Calculated band gap and mean nearest-neighbour distance of crystals that contain zinc

Listed below are 11 crystals that contain zinc together with their band gap and mean nearest-neighbour distance, as calculated in GPAW at the SCAN level. The mean atomic mass in the table is not a calculated result. It follows directly from the chemical formula.

| crystal | band gap (eV) | mean atomic mass (u) | mean nearest-neighbour distance (Å) |
|---|---|---|---|
| ZnNi3C (Pm-3m) | 0.00 | 50.69 | 2.01 |
| Mg3ZnO4 (Pm-3m) | 2.98 | 25.29 | 2.11 |
| MgZnO2 (P4/mmm) | 2.27 | 30.42 | 2.12 |
| ZnS (wurtzite) | 2.78 | 48.72 | 2.32 |
| CdZnS2 (P-4m2) | 1.88 | 60.48 | 2.39 |
| Li4Zn4AsP3 (P-43m) | 1.32 | 38.09 | 2.48 |
| LiZnAs (half-Heusler) | 1.09 | 49.08 | 2.55 |
| ZnTe (P6_222) | 0.78 | 96.49 | 2.67 |
| MgZnSe2 (R-3m) | 0.82 | 61.91 | 2.68 |
| ZnAg2Ge (Heusler) | 0.00 | 88.44 | 2.79 |
| ZnTe (rock salt) | 0.00 | 96.49 | 2.84 |

As a general trend, a crystal with a larger band gap tends to have a lower mean atomic mass. One case running against this is CdZnS2, whose band gap (1.88 eV) exceeds that of LiZnAs (1.09 eV) while its mean atomic mass (60.48 u) is higher than that of LiZnAs (49.08 u).